**Calculated mean nearest-neighbour distance, surface energy and work function for films that contain germanium**

The table below lists the mean nearest-neighbour distance, surface energy and work function of 8 films that contain germanium, all calculated with r2SCAN+rVV10 in the unnamed code.

```
crystal        crystal structure    film  mean nearest-neighbour distance (Å)  surface energy (J/m²)  work function (eV)
ThRu2Ge2(100)             I4/mmm   8.5 Å                                 2.55                   2.21               4.309
YRh2Ge2(100)              I4/mmm   6.1 Å                                 2.53                   2.01               4.287
HfNiGe(110)         half-Heusler   6.1 Å                                 2.44                   2.62               4.276
NiRuGe2(100)                P2_1  14.3 Å                                 2.41                   1.85               4.507
TiNiGe(110)         half-Heusler   5.9 Å                                 2.37                   2.64               4.344
NiPtSiGe(010)             P2_1/m   5.3 Å                                 2.30                   1.81               4.854
Ni2SiGe(010)              Pmc2_1  11.2 Å                                 2.27                   2.45               4.453
MoGeO2(11-20)               R-3m   4.2 Å                                 2.05                   1.49               3.838
```

We looked for a link between the work function and the mean nearest-neighbour distance in this table and found none that is clear. Averaged over the 5 crystals that contain nickel, the work function is 4.487 eV. For the remaining crystals the average is 4.145 eV.